Computed band gaps for crystals of space group Cm

For 8 crystals of space group Cm, the band gaps given below were obtained from AM05 calculations carried out in SIESTA 5.4.2. The calculations were performed on structures relaxed beforehand with PBE. The mean atomic mass listed in the table is obtained from the formula and does not depend on the calculations.

| crystal | band gap (eV) | mean atomic mass (u) |
|---|---|---|
| AlGa5P6 | 1.63 | 47 |
| Al4Ga3As6P | 1.27 | 57 |
| SiGe2Sn | 0.00 | 73 |
| AlW3Mo2N6 | 0.00 | 71 |
| GaAl3N4 | 3.43 | 26 |
| Y2HfTiO7 | 2.74 | 47 |
| CoNiCuRh | 0.00 | 71 |
| GaInO3 | 0.95 | 47 |

- Mean atomic mass and band gap are negatively correlated in this set: crystals whose mean atomic mass is higher mostly have a smaller band gap.
- The trend does not hold for Al4Ga3As6P and GaInO3. Although the mean atomic mass of Al4Ga3As6P, 57 u, is higher than that of GaInO3, 47 u, the band gap of Al4Ga3As6P (1.27 eV) is larger than that of GaInO3 (0.95 eV).
- Separating the 4 crystals that contain gallium from the others gives mean band gaps of 1.82 eV and 0.69 eV, respectively.

Band gaps calculated with AM05 are usually smaller than measured ones.